All entries in the table come from EAM calculations in LAMMPS and give the surface energy and mean nearest-neighbour distance of 9 films that contain nickel.

```
crystal        crystal structure    film  surface energy (J/m²)  mean nearest-neighbour distance (Å)
FeCoNiPt(110)               P4mm   7.3 Å                   2.30                                 2.47
Fe2Ni3(10-11)               R-3m   6.4 Å                   1.86                                 2.42
Fe2CoNi2(110)             I4/mmm   3.5 Å                   1.82                                 2.48
NiPd(11-20)              WC type   8.0 Å                   1.73                                 2.54
Ni5Pd(100)                  C2/m  18.6 Å                   1.72                                 2.50
FeNi5(110)                  Pmmm   4.0 Å                   1.63                                 2.45
TiNiCu(110)                 I4mm   4.4 Å                   1.62                                 2.52
Fe3Ni(110)                 Fm-3m   7.9 Å                   1.56                                 2.42
NiAg(11-20)              WC type   5.5 Å                   1.21                                 2.52
```

The table shows no clear relation between mean nearest-neighbour distance and surface energy. FeCoNiPt(110) has the highest surface energy (2.30 J/m²) and NiAg(11-20) the lowest surface energy (1.21 J/m²). For the 5 crystals that contain iron, the mean surface energy comes to 1.83 J/m². The other crystals average 1.57 J/m².